I used Quantum ESPRESSO 7.5 with PW91 to calculate the mean nearest-neighbour distance, density and density of states near the Fermi level of 7 crystals that contain tin. The table collects the results. Unlike the other columns, the mean atomic mass comes from the formula, not from the calculations.

```
crystal,structure,mean nearest-neighbour distance (Å),density (g/cm³),mean atomic mass (u),DOS within 0.2 eV of the Fermi level (states/eV per atom)
Mg3Sn,Cu3Au type,3.176,3.5,48,0.41
LiMgSn,half-Heusler,2.785,3.7,50,0.45
MgCuSn,half-Heusler,2.703,5.6,69,0.35
La3Sn,Cu3Au type,3.569,6.9,134,1.44
CuSn,NiAs type,2.634,7.8,91,0.33
MgAuSn,half-Heusler,2.819,8.2,113,0.35
Pt3Sn,Cu3Au type,2.873,17.4,176,0.30
```

I find that a higher density of states near the Fermi level usually goes with a lower density here. One deviation concerns La3Sn and Mg3Sn: with 1.44 states/eV per atom against 0.41 states/eV per atom, La3Sn has the higher density of states near the Fermi level, yet its density, 6.9 g/cm³, is higher than the 3.5 g/cm³ of Mg3Sn.

A mean density of states near the Fermi level of 0.72 states/eV per atom is found for the 3 crystals that belong to the Cu3Au type, against 0.37 states/eV per atom for the remaining ones. In this table the highest density of states near the Fermi level belongs to La3Sn, with 1.44 states/eV per atom, and the lowest density of states near the Fermi level to Pt3Sn, with 0.30 states/eV per atom.